**Gap between filled and empty levels and maximum atomic spin moment in a set of nitrogen-doped crystals**

The table gives the gap between filled and empty levels and maximum atomic spin moment of 8 nitrogen-doped crystals, all of which I computed at the PBEsol level using VASP 6.6.1.

| crystal | crystal structure | defect | gap between filled and empty levels (eV) | max. spin moment of an atom (μB) |
|---|---|---|---|---|
| TiSiGeSnO8 | Imm2 | N-doped, cell of 36 atoms | 0.9 | 0.557 |
| KNaTa2O6 | P4/mmm | N-doped, cell of 40 atoms | 0.3 | 0.460 |
| In2CdO4 | spinel | N-doped, cell of 28 atoms | 0.0 | 0.412 |
| CdH2O2 | – | N-doped, sheet, cell of 35 atoms | 0.0 | 0.391 |
| MgTiO3 | – | N-doped, sheet, cell of 30 atoms | 0.7 | 0.497 |
| MgZnO2 | Pm | N-doped, cell of 24 atoms | 0.0 | 0.344 |
| Mn2CrO4 | C2/c | N-doped, cell of 28 atoms | 0.2 | 4.111 |
| Nb2O5 | C2/c | N-doped, cell of 28 atoms | 0.9 | 0.485 |

Crystals with a larger gap between filled and empty levels tend to have a larger maximum atomic spin moment as well. Compare N-doped Nb2O5 and N-doped Mn2CrO4. The gap between filled and empty levels of N-doped Nb2O5 is larger (0.9 eV against 0.2 eV), but its maximum atomic spin moment is smaller (0.485 μB against 4.111 μB), contrary to the tendency.